**A table of elastic constant C13, elastic constant C12 and minimum optical phonon frequency for crystals of space group P-6m2**

For 6 crystals of space group P-6m2, the elastic constant C13, elastic constant C12 and minimum optical phonon frequency given below were calculated with r2SCAN+D3(BJ) in the unnamed code.

```
crystal    C13 (GPa)  C12 (GPa)  min. optical phonon at Γ (cm⁻¹)
Ga2TeSe            9         23                               18
WTeSe             11         32                               22
WMoTe2Se2         12         34                               25
MoTeSe            12         37                               25
WMoSe2S2          11         50                               28
ZnSiN2           150        224                             -475
```

Between the minimum optical phonon frequency and the elastic constant C13 of these crystals there is no clear connection.

In the table of phonon frequencies, a negative value marks an imaginary frequency, which shows that the structure is not stable in this form.